**Calculated values: outward shift of the neighbours, maximum shift of a host atom and defect formation energy of point defects in crystals that contain antimony**

For 6 point defects in crystals that contain antimony, the outward shift of the neighbours, maximum shift of a host atom and defect formation energy given below were calculated with rev-vdW-DF2 using VASP 6.6.1.

\begin{tabular}{lrrrrr}
\hline
crystal & crystal structure & defect & mean outward shift of neighbours (Å) & max. shift of a host atom (Å) & defect formation energy (eV) \\
\hline
GeBiSbTe4 & R3m & Te-on-Ge antisite, cell of 28 atoms & 0.34 & 0.4 & 0.95 \\
SbS & P-3m1 & S-on-Sb antisite (site 3 of 3), cell of 36 atoms & 0.03 & 0.1 & -0.87 \\
Ge2BiSbS5 & R3m & Sb-on-Bi antisite, cell of 36 atoms & -0.04 & 0.2 & 0.15 \\
Bi3Sb3Se4S2 & P3m1 & Se vacancy (site 1 of 4), cell of 35 atoms & -0.16 & 0.4 & 1.66 \\
GeSb2Te3S & R3m & Ge-on-Te antisite (next to 6 Sb), cell of 28 atoms & -0.18 & 0.5 & 1.19 \\
GeSb2Se4 & R3m & Ge-on-Se antisite (next to 3 Sb), cell of 28 atoms & -0.19 & 0.2 & 1.08 \\
\hline
\end{tabular}

Where the maximum shift of a host atom is larger, the defect formation energy is usually higher too. The Te-on-Ge antisite in GeBiSbTe4 has a larger maximum shift of a host atom than the Ge-on-Se antisite in GeSb2Se4 (0.4 Å against 0.2 Å), yet its defect formation energy is lower, at 0.95 eV against 1.08 eV. The Ge-on-Te antisite in GeSb2Te3S shows the largest maximum shift of a host atom in the table (0.5 Å), while the S-on-Sb antisite in SbS shows the smallest maximum shift of a host atom (0.1 Å). Defect energies are stated for neutral defects, with atoms exchanged against the pure elements.